### Table of density, formation energy and volume per atom, crystals that contain gallium

The table lists density, formation energy and volume per atom for 6 crystals that contain gallium, calculated with PBE in VASP. Mean atomic mass follows directly from composition and needs no calculation. These calculations do not show whether every one of these crystals can be made. Some exist only on paper.

```
crystal	structure	mean atomic mass (u)	density (g/cm³)	formation energy (eV/atom)	volume per atom (Å³)
LiGaSeS	Cm	46.92	3.50	-0.86	22.27
La2AlGaSe6	R3	84.84	4.36	-1.22	32.35
LaAl2GaSb4	Cm	93.70	4.99	-0.26	31.20
AlGa2InSe6	R3	75.51	5.42	-0.50	23.11
GaCuAg5Sn	Pmm2	98.92	9.27	0.01	17.72
Ga2Pd5Pt	I4/mmm	108.33	11.90	-0.44	15.12
```

GaCuAg5Sn has the highest formation energy, 0.01 eV/atom. La2AlGaSe6 has the lowest, -1.22 eV/atom. Density and formation energy tend to rise together: where density is higher, formation energy is usually higher. The tendency does not hold for La2AlGaSe6 and LiGaSeS. Despite a higher density (4.36 g/cm³ against 3.50 g/cm³), La2AlGaSe6 has a lower formation energy, -1.22 eV/atom against -0.86 eV/atom. For the 3 crystals that contain selenium, the mean formation energy comes to -0.86 eV/atom. The other crystals give -0.23 eV/atom.